The table lists the maximum atomic spin moment and distance to the site's neighbours of 8 point defects in crystals that contain nitrogen, as calculated with PBEsol in Quantum ESPRESSO.

| crystal | crystal structure | defect | max. spin moment of an atom (μB) | mean distance to neighbours (Å) |
|---|---|---|---|---|
| Ti3CrN4 | Pm-3m | 6.25% Cl | 2.2 | 2.3346 |
| TiCrN2 | P4/mmm | Ni-doped, cell of 32 atoms | 2.0 | 2.1168 |
| Si3N4 | I-43d | B-doped, cell of 28 atoms | 0.1 | 1.6025 |
| TiWN | P3m1 | Mn-doped, cell of 27 atoms | 1.7 | 2.0316 |
| Al5GaN6 | R3 | 16.7% C | 0.4 | 1.9722 |
| InN | rock salt | 12.5% V | 1.6 | 2.2199 |
| CrN | I4/mmm | O-doped, cell of 32 atoms | 1.9 | 2.1177 |
| Si2GeN4 | P2_1/m | O-doped, cell of 28 atoms | 0.1 | 1.8792 |

In general, the distance to the site's neighbours is larger where the maximum atomic spin moment is larger. An exception is seen for Ni-doped TiCrN2 and InN with 12.5% V: Ni-doped TiCrN2 has the larger maximum atomic spin moment of the two (2.0 μB against 1.6 μB), yet its distance to the site's neighbours is smaller (2.1168 Å against 2.2199 Å). A mean maximum atomic spin moment of 2.0 μB is found for the 3 crystals that contain chromium. For the others, the mean is 0.8 μB.